Crystals that contain cadmium: band gap, density and mean nearest-neighbour distance

For 6 crystals that contain cadmium the calculated band gap, density and mean nearest-neighbour distance are given below. The calculations used PBE and were run in the unnamed code.

\begin{tabular}{lrrrr}
\hline
crystal & structure & band gap (eV) & density (g/cm³) & mean nearest-neighbour distance (Å) \\
\hline
Cd3Ni2Ag2Sn3 & Pm & 0.0 & 8.30 & 2.702 \\
Cd2SnSe3 & P-3m1 & 0.0 & 6.44 & 2.904 \\
CdPt3 & Cu3Au type & 0.0 & 17.61 & 2.855 \\
CdCu2GeTe4 & I-4 & 0.0 & 5.76 & 2.633 \\
Cd2PbP2 & P-4m2 & 0.0 & 6.88 & 2.800 \\
ZnCdAs4 & F222 & 0.2 & 5.48 & 2.530 \\
\hline
\end{tabular}

Of all entries, Cd2SnSe3 shows the largest mean nearest-neighbour distance (2.904 Å) and ZnCdAs4 the smallest (2.530 Å). On the whole, the band gap falls as the mean nearest-neighbour distance rises: where the mean nearest-neighbour distance is larger, the band gap is mostly smaller.

Measured volumes are usually slightly smaller than those from PBE, so the calculated densities tend to be slightly too low.